Table of work function, density of states near the Fermi level and maximum atomic spin moment for films that contain sulfur

The table lists the work function, density of states near the Fermi level and maximum atomic spin moment of 10 films that contain sulfur, calculated with PBEsol in SIESTA.

```
crystal         crystal structure                    film  work function (eV)  DOS within 0.2 eV of the Fermi level (states/eV per atom)  max. spin moment of an atom (μB)
CoS2(001)                    Pa-3                  10.8 Å               4.724                                                      0.542                             0.002
CrNi2S2(10-11)                  –  8 Å, Cr at the surface               3.680                                                      0.588                             3.400
BaMoS3(10-10)            P6_3/mmc                  11.5 Å               3.388                                                      0.462                             1.024
Cr2SO3(100)                     –   9 Å, S at the surface               5.610                                                      0.354                             2.367
BaFe2S2O(100)                Pmmn                   7.7 Å               3.294                                                      0.452                             3.027
V2Te2S(11-20)               P-6m2                   7.5 Å               4.912                                                      0.515                             1.169
TiCr2S4(001)                 C2/m                  15.8 Å               4.851                                                      0.629                             2.610
VNi2S2(10-11)                   –   8 Å, V at the surface               3.453                                                      0.846                             2.027
Hf2V2SO7(010)                   –  13 Å, S at the surface               5.298                                                      0.531                             1.248
CsCoCuS2(100)               I-4m2                   7.7 Å               3.610                                                      0.695                             1.868
```

CrNi2S2(10-11) has the largest maximum atomic spin moment, 3.400 μB, while CoS2(001) has the smallest, 0.002 μB. Sorting the crystals by work function reveals no clear pattern in the maximum atomic spin moment. CrNi2S2(10-11) and CsCoCuS2(100) have nearly the same work function, 3.680 eV and 3.610 eV, but clearly different maximum atomic spin moments, 3.400 μB and 1.868 μB. Of the crystals, 3 contain chromium. Their mean maximum atomic spin moment is 2.792 μB, compared with 1.481 μB for the remainder.